Density of states near the Fermi level and shear modulus, computed for crystals of space group C2/m that contain molybdenum

Listed here are 12 crystals of space group C2/m that contain molybdenum with their density of states near the Fermi level and shear modulus. The values come from calculations with PBE, run in the unnamed plane-wave code.

```json
[
  {"crystal": "HfTiMo2C4", "DOS within 0.2 eV of the Fermi level (states/eV per atom)": 0.3, "shear modulus (GPa)": 187.55},
  {"crystal": "HfTa2Mo2C5", "DOS within 0.2 eV of the Fermi level (states/eV per atom)": 0.3, "shear modulus (GPa)": 190.68},
  {"crystal": "W2MoSi6", "DOS within 0.2 eV of the Fermi level (states/eV per atom)": 0.1, "shear modulus (GPa)": 186.59},
  {"crystal": "Ti2V2WMo", "DOS within 0.2 eV of the Fermi level (states/eV per atom)": 1.3, "shear modulus (GPa)": 51.76},
  {"crystal": "Nb2V2WMo", "DOS within 0.2 eV of the Fermi level (states/eV per atom)": 0.5, "shear modulus (GPa)": 77.47},
  {"crystal": "WMo3N4", "DOS within 0.2 eV of the Fermi level (states/eV per atom)": 0.5, "shear modulus (GPa)": 228.08},
  {"crystal": "W2Mo5", "DOS within 0.2 eV of the Fermi level (states/eV per atom)": 0.6, "shear modulus (GPa)": 128.48},
  {"crystal": "Zr2NbMoC4", "DOS within 0.2 eV of the Fermi level (states/eV per atom)": 0.4, "shear modulus (GPa)": 187.78},
  {"crystal": "TiNbMo2", "DOS within 0.2 eV of the Fermi level (states/eV per atom)": 1.1, "shear modulus (GPa)": 55.01},
  {"crystal": "TiAl6Mo", "DOS within 0.2 eV of the Fermi level (states/eV per atom)": 0.3, "shear modulus (GPa)": 96.73},
  {"crystal": "Hf2V2WMo", "DOS within 0.2 eV of the Fermi level (states/eV per atom)": 1.2, "shear modulus (GPa)": 54.57},
  {"crystal": "Zr2V2WMo", "DOS within 0.2 eV of the Fermi level (states/eV per atom)": 1.2, "shear modulus (GPa)": 49.13}
]
```

Between Zr2V2WMo, at 49.13 GPa, and WMo3N4, at 228.08 GPa, lie all other shear moduli of the table. The shear modulus and the density of states near the Fermi level mostly move in opposite directions in this table. WMo3N4 runs against this tendency: its shear modulus of 228.08 GPa is higher than that of W2MoSi6 (186.59 GPa), yet its density of states near the Fermi level, 0.5 states/eV per atom, is higher than the 0.1 states/eV per atom of W2MoSi6.